**Comparing crystals that contain titanium by mean nearest-neighbour distance, formation energy and density**

Using PBEsol in VASP, we calculated the mean nearest-neighbour distance, formation energy and density of 15 crystals that contain titanium, and the results are collected in the table below. The mean atomic mass in the table is not a calculated result, but follows directly from each formula.

| crystal | mean nearest-neighbour distance (Å) | formation energy (eV/atom) | density (g/cm³) | mean atomic mass (u) |
|---|---|---|---|---|
| Hf2TiN3 (I4/mmm) | 2.1671 | −1.96 | 11.468 | 74.48 |
| TiMo5 (P4/mmm) | 2.6984 | −0.10 | 9.526 | 87.94 |
| TiTa4WC6 (P3m1) | 2.1951 | −0.58 | 13.317 | 85.63 |
| NaLaTiTaO6 (F-43m) | 2.1195 | −3.03 | 6.662 | 48.67 |
| Ti2VCrC4 (C2/m) | 2.0697 | −0.59 | 5.624 | 30.84 |
| Ti4Ni4SiGe3 (P-43m) | 2.4026 | −0.76 | 6.451 | 56.02 |
| TiMoSi (P3m1) | 2.5363 | −0.10 | 6.122 | 57.30 |
| Ti2TaVSi4Ge4 (C222) | 2.5448 | −0.48 | 7.019 | 60.87 |
| Hf4Ti2CN5 (P-3m1) | 2.1964 | −1.68 | 11.369 | 74.31 |
| HfTiGe (P4/nmm) | 2.6310 | −0.45 | 9.321 | 99.66 |
| YTiO3 (cubic perovskite) | 2.0800 | −3.12 | 5.412 | 36.95 |
| Li2TiNiS4 (P2/m) | 2.3689 | −1.09 | 3.404 | 31.09 |
| Sc2TiSiO7 (Cm) | 1.7781 | −3.32 | 3.429 | 25.26 |
| TiAlCo (half-Heusler) | 2.5015 | 0.43 | 4.609 | 44.59 |
| Ti2CoPd (Pmma) | 2.5293 | −0.46 | 7.795 | 65.27 |

On the whole, crystals with a higher mean atomic mass also have a higher density, though the rule is not strict. One pair that breaks the pattern is HfTiGe and Hf2TiN3. Although HfTiGe has a higher mean atomic mass (99.66 u, compared with 74.48 u for Hf2TiN3), its density is lower (9.321 g/cm³, compared with 11.468 g/cm³). The volume per atom explains why HfTiGe falls behind Hf2TiN3 on density despite its heavier atoms. At 17.8 Å³ against 10.8 Å³, the extra room more than offsets the extra mass. TiMoSi and NaLaTiTaO6 break the pattern too: TiMoSi has the higher mean atomic mass (57.30 u against 48.67 u), yet its density, at 6.122 g/cm³, is lower than that of NaLaTiTaO6 (6.662 g/cm³). Heavier atoms do not guarantee a denser crystal. TiMoSi has them, yet its volume per atom, 15.5 Å³, is enough larger than that of NaLaTiTaO6, 12.1 Å³, to leave it the less dense of the two. Those 3 crystals that contain hafnium come out at 10.719 g/cm³ for the mean density, and the remaining crystals at 6.614 g/cm³. The density spans the range from 3.404 g/cm³ for Li2TiNiS4 to 13.317 g/cm³ for TiTa4WC6.